**Crystals that contain indium, formation energy and band gap**

The table gives formation energy and band gap for 8 crystals that contain indium, calculated with LDA in SIESTA.

| crystal | formation energy (eV/atom) | band gap (eV) |
|---|---|---|
| LiInAuSn (F-43m) | -0.23 | 0.00 |
| In2AuPd2 (P3m1) | -0.38 | 0.00 |
| InCoAgPd3 (P3m1) | -0.08 | 0.00 |
| Al2In (I4/mmm) | 0.12 | 0.00 |
| AlGa2InSb4 (Pmm2) | -0.12 | 0.20 |
| In4SeS3 (Pm) | -0.62 | 0.26 |
| Al3InB2N6 (Cm) | -1.13 | 1.09 |
| Al2GaInN4 (P2/m) | -1.00 | 1.31 |

The 4 crystals that contain aluminium have a mean band gap of 0.65 eV, the others one of 0.07 eV. Band gap and formation energy tend to move in opposite directions in this table. AlGa2InSb4 and In2AuPd2 go against this tendency. The band gap of AlGa2InSb4 is 0.20 eV and that of In2AuPd2 is 0.00 eV, but the formation energy of AlGa2InSb4, -0.12 eV/atom, is higher than that of In2AuPd2, -0.38 eV/atom. Calculated band gaps at the LDA level are usually smaller than measurements.